Density of states near the Fermi level, density and volume per atom for a set of elemental crystals: calculated values

The table below lists the density of states near the Fermi level, density and volume per atom of 11 elemental crystals, calculated with WC in Quantum ESPRESSO.

| crystal | structure | DOS within 0.2 eV of the Fermi level (states/eV per atom) | density (g/cm³) | volume per atom (Å³) |
|---|---|---|---|---|
| Sn | Ia-3 | 0.31 | 6.28 | 31.411 |
| Cu | Fd-3m | 0.33 | 8.78 | 12.022 |
| Na | bcc | 0.46 | 1.03 | 36.958 |
| Sb | Pm-3m | 0.50 | 6.97 | 29.020 |
| Sn | fcc | 0.53 | 7.42 | 26.566 |
| Rb | bcc | 0.90 | 1.61 | 88.174 |
| Fe | bcc | 0.93 | 8.50 | 10.911 |
| Tc | hcp | 0.98 | 11.54 | 14.093 |
| Rh | fcc | 1.31 | 12.52 | 13.648 |
| Co | bcc | 1.47 | 9.19 | 10.645 |
| Pt | fcc | 1.80 | 21.42 | 15.120 |

There is a general tendency for the density to be lower in crystals with a larger volume per atom. One departure from the trend concerns Pt and Fe. With a volume per atom of 15.120 Å³, Pt lies above Fe at 10.911 Å³, but its density, 21.42 g/cm³, is higher than that of Fe, 8.50 g/cm³.

Density is the mean atomic mass divided by the volume per atom. For Pt the mean atomic mass is 195 u, against 56 u for Fe, and this difference outweighs the larger volume per atom of Pt. The largest volume per atom in the table belongs to Rb (88.174 Å³), the smallest to Co (10.645 Å³).